# Density of states near the Fermi level and mean nearest-neighbour distance in crystals that contain palladium

For 8 crystals that contain palladium, density of states near the Fermi level and mean nearest-neighbour distance were calculated with r2SCAN, using VASP 6.6.1. The results are collected below.

```json
[
  {"crystal": "AgPd2Sn2", "structure": "P3m1", "DOS within 0.2 eV of the Fermi level (states/eV per atom)": 0.298, "mean nearest-neighbour distance (Å)": 2.711},
  {"crystal": "YPd3Ge", "structure": "P4mm", "DOS within 0.2 eV of the Fermi level (states/eV per atom)": 0.525, "mean nearest-neighbour distance (Å)": 2.520},
  {"crystal": "Pd3Pt2Si3Ge2", "structure": "P3m1", "DOS within 0.2 eV of the Fermi level (states/eV per atom)": 0.384, "mean nearest-neighbour distance (Å)": 2.460},
  {"crystal": "Pd5PtSi3", "structure": "Amm2", "DOS within 0.2 eV of the Fermi level (states/eV per atom)": 0.188, "mean nearest-neighbour distance (Å)": 2.450},
  {"crystal": "Fe2Ni3Pd2Pt", "structure": "Pmm2", "DOS within 0.2 eV of the Fermi level (states/eV per atom)": 0.593, "mean nearest-neighbour distance (Å)": 2.570},
  {"crystal": "Pd3Ir", "structure": "Cu3Au type", "DOS within 0.2 eV of the Fermi level (states/eV per atom)": 1.278, "mean nearest-neighbour distance (Å)": 2.750},
  {"crystal": "PdSi", "structure": "P4/nmm", "DOS within 0.2 eV of the Fermi level (states/eV per atom)": 0.229, "mean nearest-neighbour distance (Å)": 2.449},
  {"crystal": "Pd3PtSi4", "structure": "P4mm", "DOS within 0.2 eV of the Fermi level (states/eV per atom)": 0.219, "mean nearest-neighbour distance (Å)": 2.439}
]
```

The highest density of states near the Fermi level belongs to Pd3Ir with 1.278 states/eV per atom, the lowest density of states near the Fermi level to Pd5PtSi3 with 0.188 states/eV per atom. Mean nearest-neighbour distance and density of states near the Fermi level mostly change together, with larger mean nearest-neighbour distances going along with higher densities of states near the Fermi level. AgPd2Sn2 and YPd3Ge go against this. AgPd2Sn2 has the larger mean nearest-neighbour distance (2.711 Å against 2.520 Å), yet its density of states near the Fermi level, 0.298 states/eV per atom, is lower than that of YPd3Ge, 0.525 states/eV per atom. Crystals that contain silicon, 4 in number, average 0.255 states/eV per atom in density of states near the Fermi level, compared with 0.673 states/eV per atom for the rest.